# Hydrogen interstitials: maximum gap near the Fermi level and maximum shift of a host atom

Here we give the maximum gap near the Fermi level and maximum shift of a host atom of 14 hydrogen interstitials. The values come from LDA calculations in VASP.

\begin{tabular}{lrrrr}
\hline
crystal & crystal structure & defect & max. gap near the Fermi level (eV) & max. shift of a host atom (Å) \\
\hline
SrAu2Se4 & I4\_1/a & H interstitial, cell of 29 atoms & 0.3 & 0.181 \\
MgZn2CdO4 & P3m1 & H interstitial, cell of 33 atoms & 0.5 & 0.433 \\
NiPtF6 & R-3 & H interstitial, cell of 33 atoms & 0.5 & 0.256 \\
AlSb & wurtzite & H interstitial, +2.25\% biaxial strain in the (0001) plane, cell of 37 atoms & 0.5 & 0.999 \\
MgZnCd4Se6 & Pm & H interstitial, cell of 25 atoms & 0.8 & 0.484 \\
SnC & zinc blende & H interstitial, cell of 33 atoms & 0.9 & 0.650 \\
NaTaO3 & P4/mbm & H interstitial, cell of 31 atoms & 1.1 & 0.520 \\
PbTiO3 & P4mm & H interstitial, cell of 31 atoms & 1.8 & 0.232 \\
Cs2SnCl6 & Fm-3m & H interstitial, cell of 37 atoms & 1.8 & 0.401 \\
CsAlO2 & Fd-3m & H interstitial, cell of 33 atoms & 2.4 & 0.400 \\
VCd2AsO7 & Cm & H interstitial, cell of 34 atoms & 2.6 & 0.299 \\
MgO & P4\_2/mnm & H interstitial, cell of 33 atoms & 3.3 & 1.032 \\
LaTaO4 & Cmc2\_1 & H interstitial, cell of 25 atoms & 3.4 & 0.740 \\
Si3N4 & I-43d & H interstitial, cell of 29 atoms & 3.9 & 0.091 \\
\hline
\end{tabular}

Knowing the maximum gap near the Fermi level of a crystal here does not tell us much about its maximum shift of a host atom. The H interstitial in Si3N4 has the largest maximum gap near the Fermi level in the table, 3.9 eV. The H interstitial in SrAu2Se4 has the smallest, 0.3 eV.